### Crystals that contain palladium and their calculated Young's modulus, transverse speed of sound and mean nearest-neighbour distance

The following data cover 11 crystals that contain palladium. For each crystal they give the Young's modulus, transverse speed of sound and mean nearest-neighbour distance, calculated with CHGNet 0.3.0 in the chgnet package.

| crystal | structure | Young's modulus (GPa) | transverse speed of sound (km/s) | mean nearest-neighbour distance (Å) |
|---|---|---|---|---|
| Au3Pd | P-6m2 | 21 | 0.656 | 2.857 |
| Au3Pd | Cu3Au type | 40 | 0.908 | 2.907 |
| Cd3Pd | Cu3Au type | 32 | 1.084 | 3.010 |
| AuPd3 | Cmmm | 51 | 1.151 | 2.824 |
| LaPd3 | Cu3Au type | 47 | 1.289 | 2.992 |
| MgPd3 | Cu3Au type | 67 | 1.614 | 2.810 |
| Mg2Pd | antifluorite | 30 | 1.623 | 2.748 |
| Cu3Pd | Cu3Au type | 84 | 1.767 | 2.625 |
| CoCu3Pd4O8 | R-3m | 72 | 1.865 | 1.954 |
| Co3CuPd4O8 | R-3m | 75 | 1.871 | 1.947 |
| Be5Pd | F-43m | 126 | 3.213 | 2.244 |

Crystals with a larger mean nearest-neighbour distance tend to have a lower transverse speed of sound. The trend does not hold for Cd3Pd relative to Au3Pd (P-6m2). The mean nearest-neighbour distance is larger for Cd3Pd (3.010 Å) than for Au3Pd (P-6m2) (2.857 Å). The transverse speed of sound of Cd3Pd (1.084 km/s) is nonetheless higher than that of Au3Pd (P-6m2) (0.656 km/s). Of the crystals listed, Cd3Pd has the largest mean nearest-neighbour distance, at 3.010 Å. The smallest mean nearest-neighbour distance belongs to Co3CuPd4O8, at 1.947 Å.